# On the formation energy, elastic constant C12 and elastic constant C11 of crystals that contain iridium

We calculated the formation energy, elastic constant C12 and elastic constant C11 of 10 crystals that contain iridium with PET-OMat-S in UPET. The table reports the results.

| crystal | structure | formation energy (eV/atom) | C12 (GPa) | C11 (GPa) |
|---|---|---|---|---|
| NiIrGe | P6_3/mmc | −0.1281 | 503.96 | 24.91 |
| NiIr11 | P-6m2 | 0.0770 | 214.29 | 545.45 |
| NiIr | P-3m1 | 0.0872 | 181.62 | 455.61 |
| Ni3Ir3Si2Ge | P-6 | −0.4158 | 170.27 | 284.91 |
| Cu7Ir | P4/mmm | 0.0536 | 143.70 | 193.05 |
| CoNiPdIrSi8 | R3m | −0.3766 | 123.05 | 206.01 |
| FeIr3Sn4 | R3 | 0.0035 | 118.93 | 221.22 |
| LaLuIr6B4 | P6/mmm | −0.6576 | 118.54 | 428.73 |
| Co3Ir2Si10 | R-3m | −0.4509 | 98.08 | 214.17 |
| Co2IrSi6 | P-3m1 | −0.4461 | 83.62 | 203.95 |

The formation energy ranges from −0.6576 eV/atom for LaLuIr6B4 to 0.0872 eV/atom for NiIr. On the whole, the crystals with the higher elastic constant C12 are also those with the higher formation energy. Ni3Ir3Si2Ge and FeIr3Sn4 form an exception. The elastic constant C12 of Ni3Ir3Si2Ge (170.27 GPa) is higher than that of FeIr3Sn4 (118.93 GPa). Even so, the formation energy of Ni3Ir3Si2Ge (−0.4158 eV/atom) is lower than that of FeIr3Sn4 (0.0035 eV/atom). A mean formation energy of −0.4224 eV/atom holds for the 4 crystals that contain silicon. The rest have a mean of −0.0941 eV/atom.